Point defects in crystals that contain magnesium compared by density of states near the Fermi level, maximum shift of a host atom, defect formation energy and outward shift of the neighbours

Below are the density of states near the Fermi level, maximum shift of a host atom, defect formation energy and outward shift of the neighbours of 8 point defects in crystals that contain magnesium. They come from PBE calculations in VASP 6.6.1.

```
crystal    crystal structure                                                                          defect  DOS within 0.4 eV of the Fermi level (states/eV per atom)  max. shift of a host atom (Å)  defect formation energy (eV)  mean outward shift of neighbours (Å)
BaMg4Si3              P4/mmm                                      Si vacancy (8-fold site), cell of 31 atoms                                                      0.263                          0.034                           1.8                                −0.032
MgPtSb          half-Heusler                                                    Mg vacancy, cell of 23 atoms                                                      0.462                          0.055                           2.2                                 0.055
Mg2Cu3Au                R-3m  Mg-on-Au antisite, −0.75% biaxial strain in the (0001) plane, cell of 24 atoms                                                      0.377                          0.087                           1.0                                 0.021
Mg3FeB8                 Cmmm                                      Mg vacancy (site 1 of 2), cell of 23 atoms                                                      0.325                          0.119                           1.9                                 0.047
MgAg2                   C2/m                                      Ag vacancy (site 2 of 3), cell of 35 atoms                                                      0.319                          0.138                           0.9                                −0.029
Mg5Au                    R32                     Au-on-Mg antisite (next to 3 Au and 9 Mg), cell of 24 atoms                                                      0.354                          0.288                           0.1                                −0.034
MgRuN2                   R3m                             N vacancy (next to 1 Mg and 3 Ru), cell of 27 atoms                                                      0.498                          0.513                           0.3                                 0.347
Mg3Cu3As4              P-43m                                             Mg-on-Cu antisite, cell of 40 atoms                                                      0.429                          0.720                          −0.8                                 0.170
```

Outward shift of the neighbours and density of states near the Fermi level mostly rise together. A larger outward shift of the neighbours usually comes with a higher density of states near the Fermi level. The Ag vacancy in MgAg2 and the Au-on-Mg antisite in Mg5Au go against this trend. The outward shift of the neighbours of the Ag vacancy in MgAg2 is larger (−0.029 Å against −0.034 Å). Yet its density of states near the Fermi level is lower: 0.319 states/eV per atom against 0.354 states/eV per atom. For outward shift of the neighbours, the N vacancy in MgRuN2 stands at the top with 0.347 Å. The Au-on-Mg antisite in Mg5Au stands at the bottom with −0.034 Å. Only neutral defects are considered. The pure elements serve as the reservoirs for exchanged atoms.